This table holds calculated formation energy, density and mean nearest-neighbour distance for 10 crystals of space group Cmmm. The method was r2SCAN, run in VASP.

| crystal | formation energy (eV/atom) | density (g/cm³) | mean nearest-neighbour distance (Å) |
|---|---|---|---|
| CsScI4 | −1.639 | 3.735 | 3.03 |
| WMo2O9 | −2.099 | 4.803 | 1.90 |
| Sc5InN6 | −1.814 | 5.017 | 2.24 |
| Al4Sb3As | 0.274 | 5.443 | 2.88 |
| HfSn2Pb3S9 | −0.551 | 5.829 | 2.58 |
| Ba3ZrNb2O9 | −3.320 | 6.524 | 2.22 |
| ZrHf2TiO8 | −3.704 | 7.188 | 2.02 |
| ZnPb3Te4 | −0.389 | 7.768 | 3.08 |
| Ba2SrHf3O9 | −3.742 | 8.102 | 2.24 |
| ZnCd2Co6Si3 | −0.140 | 8.456 | 2.41 |

The formation energy ranges from −3.742 eV/atom for Ba2SrHf3O9 to 0.274 eV/atom for Al4Sb3As. In most pairs of crystals, the one with the higher formation energy also has the larger mean nearest-neighbour distance.

WMo2O9 and Ba2SrHf3O9 break the tendency. With −2.099 eV/atom, the formation energy of WMo2O9 is higher than the −3.742 eV/atom of Ba2SrHf3O9. Its mean nearest-neighbour distance, 1.90 Å, is smaller than the 2.24 Å of Ba2SrHf3O9. Of the crystals listed, 4 contain oxygen. Their formation energy averages −3.216 eV/atom, against −0.710 eV/atom for the others.